# Crystals of space group R-3m that contain oxygen and their calculated Debye temperature, static permittivity, effective electron mass and elastic constant C12

Listed below are the calculated Debye temperature, static permittivity, effective electron mass and elastic constant C12 of 12 crystals of space group R-3m that contain oxygen. The calculations were done with PBEsol in VASP.

| crystal | elastic Debye temperature (K) | static relative permittivity | electron mass (mₑ) | C12 (GPa) |
|---|---|---|---|---|
| K2SrC2O6 | 356.69 | 7.2 | 0.7 | 36.1 |
| Ba2AuClO2 | 175.66 | 9.2 | 0.7 | 43.3 |
| Cs2CdS2O6 | 258.18 | 7.8 | 0.6 | 43.6 |
| BaCaC2O6 | 335.84 | 12.3 | 0.8 | 50.9 |
| RbYO2 | 410.03 | 15.3 | 0.6 | 54.2 |
| BaCdC2O6 | 311.21 | 13.2 | 0.6 | 61.9 |
| AlCuO2 | 620.30 | 9.5 | 0.7 | 77.1 |
| BaZnC2O6 | 363.80 | 11.8 | 0.6 | 83.9 |
| LiAlO2 | 931.05 | 11.3 | 0.5 | 88.7 |
| Sc3Zn2GaO8 | 576.23 | 15.5 | 0.3 | 118.7 |
| Zn2Al3GaO8 | 688.42 | 9.4 | 0.3 | 126.8 |
| CaZn3O4 | 478.71 | 25.4 | 0.2 | 132.5 |

Among the crystals in the table, LiAlO2 has the highest Debye temperature (931.05 K) and Ba2AuClO2 has the lowest Debye temperature (175.66 K). In most cases, a higher elastic constant C12 goes together with a higher Debye temperature. The trend does not hold for CaZn3O4 and LiAlO2. Although CaZn3O4 has the higher elastic constant C12 of the two (132.5 GPa against 88.7 GPa), its Debye temperature is lower than that of LiAlO2 (478.71 K against 931.05 K). If the table is split into the 3 crystals that contain aluminium and the others, the mean Debye temperature is 746.59 K for the first group and 362.93 K for the second.